## Sheets that contain selenium, band gap, mean nearest-neighbour distance and in-plane Young's modulus

This table holds calculated band gap, mean nearest-neighbour distance and in-plane Young's modulus for 8 sheets that contain selenium. The method was WC, and the program was SIESTA.

```
crystal	band gap (eV)	mean nearest-neighbour distance (Å)	in-plane Young's modulus (N/m)
MoSeS	1.6	2.46	119.23
WTeSe	1.4	2.62	108.48
MoTeSe	1.3	2.62	96.76
InSbTeSe2	0.7	2.83	56.85
TiSe2	0.0	2.56	64.27
GeSe2	0.0	2.59	47.88
TaSe2	0.0	2.60	80.30
ReSeS	0.0	2.45	97.27
```

A higher in-plane Young's modulus tends to go with a larger band gap, though not without exceptions. ReSeS and InSbTeSe2 go against this tendency. The in-plane Young's modulus of ReSeS is 97.27 N/m and that of InSbTeSe2 is 56.85 N/m, but the band gap of ReSeS, 0.0 eV, is smaller than that of InSbTeSe2, 0.7 eV.